For 7 crystals that contain sulfur, the table gives the effective electron mass and band gap. These are calculated values, obtained with PBE+D4 in VASP 6.6.1. The atomic positions and cell shapes come from an earlier relaxation with PBEsol. The mean atomic mass is fixed by the composition, so it is given here without any calculation.

| crystal | structure | mean atomic mass (u) | electron mass (mₑ) | band gap (eV) |
|---|---|---|---|---|
| Li6HS2Cl | C2 | 14.22 | 0.60 | 3.34 |
| CsNa3S2 | C2/m | 44.33 | 0.31 | 2.02 |
| Cd4SiS6 | Cc | 60.92 | 0.19 | 1.56 |
| ZnS | P6_3mc | 48.72 | 0.18 | 2.27 |
| K6HS2Cl | C2 | 33.52 | 0.69 | 2.25 |
| Ag6HS2Cl | C2 | 74.78 | 0.32 | 0.99 |
| Na6HS2Cl | C2 | 23.85 | 0.50 | 2.67 |

In most of the table, the mean atomic mass falls as the band gap rises, so that a larger band gap tends to come with a lower mean atomic mass. ZnS and CsNa3S2 go against the tendency. Although the band gap of ZnS is larger (2.27 eV versus 2.02 eV), its mean atomic mass is higher than that of CsNa3S2 (48.72 u versus 44.33 u). The band gap is largest for Li6HS2Cl, at 3.34 eV, and smallest for Ag6HS2Cl, at 0.99 eV. Consider the series Li6HS2Cl 3.34 eV, Na6HS2Cl 2.67 eV, K6HS2Cl 2.25 eV. Here one element is replaced by the next one down its group, and each time the band gap decreases.